## Computed mean nearest-neighbour distance, ionisation energy and effective electron mass of sheets that contain selenium

Here we list mean nearest-neighbour distance, ionisation energy and effective electron mass for 6 sheets that contain selenium. The calculations used rev-vdW-DF2 and were run in VASP.

| crystal | form | mean nearest-neighbour distance (Å) | ionisation energy (eV) | electron mass (mₑ) |
|---|---|---|---|---|
| MoSe2 | 4 layers | 2.5390 | 5.24 | 0.6 |
| WSeS | 4 layers | 2.4619 | 4.75 | 0.6 |
| HfSeS | 2 layers | 2.5855 | 5.91 | 0.3 |
| SnSe2 | single layer | 2.7367 | 6.16 | 0.3 |
| HfSe2 | single layer | 2.6741 | 5.69 | 0.3 |
| SnSe | 3 layers | 2.7588 | 4.55 | 0.1 |

As a rule of thumb, a larger effective electron mass comes with a smaller mean nearest-neighbour distance in this table. Some crystals do not follow it. SnSe has the largest mean nearest-neighbour distance in the table, 2.7588 Å. WSeS has the smallest mean nearest-neighbour distance, 2.4619 Å.